Crystals that contain titanium compared by density and volume per atom

I ran PBE calculations in GPAW for 12 crystals that contain titanium, and the table collects the resulting density and volume per atom. No calculation lies behind the mean atomic mass. The formula fixes it.

\begin{tabular}{lrrrr}
\hline
crystal & structure & density (g/cm³) & volume per atom (Å³) & mean atomic mass (u) \\
\hline
TiSi4GeN8 & F-43m & 4.427 & 9.24 & 24.64 \\
Ti2MoN3 & P-3m1 & 6.632 & 9.75 & 38.95 \\
HfTi2NbN4 & P2/m & 8.400 & 10.46 & 52.89 \\
Li2TiWO6 & R3 & 5.197 & 10.91 & 34.16 \\
ZrTi3C4 & Pm-3m & 5.356 & 10.96 & 35.36 \\
Hf2Ti3B2C3 & Cm & 7.872 & 11.78 & 55.82 \\
ZrHfTiVO8 & Cmm2 & 5.830 & 11.79 & 41.38 \\
Ti2WMoSi4 & Pmm2 & 6.827 & 14.83 & 60.98 \\
TiAl6Mo & P4/mmm & 4.105 & 15.46 & 38.21 \\
TiIr6SiGe5 & P-6m2 & 12.897 & 15.77 & 122.49 \\
Ti4AlMo2Sn & R-3m & 6.613 & 16.61 & 66.13 \\
HfTiGe2 & R-3m & 8.197 & 18.82 & 92.90 \\
\hline
\end{tabular}

The largest volume per atom in the table belongs to HfTiGe2, at 18.82 Å³, and the smallest to TiSi4GeN8, at 9.24 Å³. Crystals with a higher mean atomic mass mostly turn out to have a larger volume per atom as well. The rule does not hold for HfTi2NbN4 compared with TiAl6Mo. Its mean atomic mass is higher (52.89 u versus 38.21 u), but its volume per atom is smaller (10.46 Å³ versus 15.46 Å³). Averaging the volume per atom gives 9.82 Å³ for the 3 crystals that contain nitrogen and 14.10 Å³ for all the others. I find Ti2MoN3 and TiAl6Mo close in mean atomic mass (38.95 u and 38.21 u) but well apart in volume per atom (9.75 Å³ and 15.46 Å³).